Below you will find 9 crystals of space group I-4m2. Their Poisson's ratio and lattice thermal conductivity at 300 K were computed with PBEsol in VASP 6.6.1.

| crystal | Poisson's ratio | lattice thermal conductivity at 300 K (W/(m K)) |
|---|---|---|
| AlIn2Sb3 | 0.285 | 9.7 |
| MgZn2Te3 | 0.320 | 10.9 |
| AlGa2Sb2P | 0.261 | 16.4 |
| ZrHfSi2O8 | 0.298 | 16.5 |
| Zn3SeS2 | 0.310 | 17.3 |
| GaIn2AsP2 | 0.282 | 18.5 |
| GaIn2P3 | 0.279 | 37.1 |
| GaB2SbAs2 | 0.204 | 56.9 |
| B3PN2 | 0.147 | 198.2 |

Among these crystals, MgZn2Te3 has the highest Poisson's ratio (0.320) and B3PN2 the lowest (0.147). If you compare pairs of crystals, the one with the higher lattice thermal conductivity at 300 K mostly has the lower Poisson's ratio. The tendency does not hold for Zn3SeS2 and AlIn2Sb3. The lattice thermal conductivity at 300 K of Zn3SeS2 is 17.3 W/(m K) and that of AlIn2Sb3 is 9.7 W/(m K), but the Poisson's ratio of Zn3SeS2 (0.310) is higher than that of AlIn2Sb3 (0.285).